## Calculated elastic constant C12 and elastic constant C11 of crystals that contain arsenic

Listed are 10 crystals that contain arsenic together with their elastic constant C12 and elastic constant C11. The numbers come from calculations with PET-OMAD-S, run in UPET.

```
crystal       structure  C12 (GPa)  C11 (GPa)
GaIn2AsP2         I-4m2      28.55      113.4
BBiAsP              R3m      24.33      116.5
B2AsN             P-4m2      84.60      327.8
Cu3AsSe4          P-43m      62.15       86.3
In6Sb4AsP          P3m1      30.60       77.9
In4Sb2AsP           R3m      32.86       78.5
In2AsP              R3m      40.74      102.9
MgAgAs     half-Heusler      72.03       66.6
Ga3BiAs2          I-4m2      25.48       97.2
AgGeAs         P4_2/mmc      42.78      137.9
```

If you sort the entries by elastic constant C12, the elastic constant C11 does not follow any clear pattern. The elastic constant C12 spans a range from 24.33 GPa for BBiAsP up to 84.60 GPa for B2AsN, which mark the lowest and highest values in the set.

Calculations of this kind do not tell whether all of these crystals can be made, and some of them exist only on paper.